The table holds calculated maximum atomic spin moment, volume per atom and formation energy for 15 crystals of space group I4_1/amd. The method was PBE+U, and the program was VASP. The mean atomic mass was worked out from the formula. It is not a result of the calculations.

| crystal | max. spin moment of an atom (μB) | mean atomic mass (u) | volume per atom (Å³) | formation energy (eV/atom) |
|---|---|---|---|---|
| VAl2O5 | 1.00 | 23 | 11.5 | -2.93 |
| FeAl2O4 | 3.71 | 25 | 10.0 | -2.91 |
| ZnCr2O4 | 2.93 | 33 | 10.9 | -2.27 |
| YVO4 | 0.00 | 34 | 13.8 | -3.21 |
| Ni2Tc2O7 | 1.79 | 38 | 11.3 | -1.48 |
| Co2Tc2O7 | 2.72 | 39 | 11.3 | -1.55 |
| Fe2Cu2O3 | 3.73 | 41 | 13.4 | -1.08 |
| CdFe2O4 | 4.29 | 41 | 12.3 | -1.63 |
| FeAg2F5 | 4.31 | 46 | 19.0 | -1.85 |
| EuGa2Fe9 | 6.72 | 66 | 14.1 | 0.03 |
| GdCo9As2 | 6.99 | 70 | 12.7 | -0.15 |
| EuAgSi2 | 6.70 | 79 | 20.7 | -0.34 |
| EuAg2O2 | 6.72 | 80 | 17.3 | -1.42 |
| GdGa2Pd9 | 6.90 | 105 | 16.8 | -0.54 |
| Gd2Hg2Pt4As3 | 6.90 | 156 | 21.1 | -0.56 |

- EuGa2Fe9 has the highest formation energy in the table, 0.03 eV/atom. The lowest formation energy belongs to YVO4, with -3.21 eV/atom.
- Crystals with a higher formation energy mostly have a larger maximum atomic spin moment as well.
- Ni2Tc2O7 has a higher formation energy than FeAl2O4 (-1.48 eV/atom against -2.91 eV/atom). Yet its maximum atomic spin moment is smaller: 1.79 μB against 3.71 μB.
- Another exception is Co2Tc2O7 compared with FeAg2F5. Its formation energy is higher: -1.55 eV/atom, while FeAg2F5 has -1.85 eV/atom. Still, its maximum atomic spin moment of 2.72 μB is smaller than the 4.31 μB of FeAg2F5.